### Films with (10-10) faces: density of states near the Fermi level and work function

Collected here are 6 films with (10-10) faces together with their density of states near the Fermi level and work function, as calculated in CP2K with PBE. All structures had been relaxed with LDA before the properties were calculated with a different method.

```
crystal	crystal structure	film	DOS within 0.2 eV of the Fermi level (states/eV per atom)	work function (eV)
CuPtSn2(10-10)	P-3m1	3.5 Å	0.431	4.35
Nb2CN(10-10)	R-3m	5.4 Å	0.462	4.25
AgAuSn2(10-10)	P-3m1	11.2 Å	0.493	4.28
TiMoN2(10-10)	P-3m1	4.9 Å	0.510	4.22
Ag2F(10-10)	CdI2 type	5.0 Å	0.176	5.90
TaN(10-10)	P-62m	11.9 Å	0.325	4.36
```

The density of states near the Fermi level ranges from 0.176 states/eV per atom for Ag2F(10-10) up to 0.510 states/eV per atom for TiMoN2(10-10). On the whole, the work function is smaller where the density of states near the Fermi level is higher, although the rule is not strict. One exception is AgAuSn2(10-10), which has a higher density of states near the Fermi level than Nb2CN(10-10) (0.493 states/eV per atom against 0.462 states/eV per atom) but a larger work function (4.28 eV against 4.25 eV).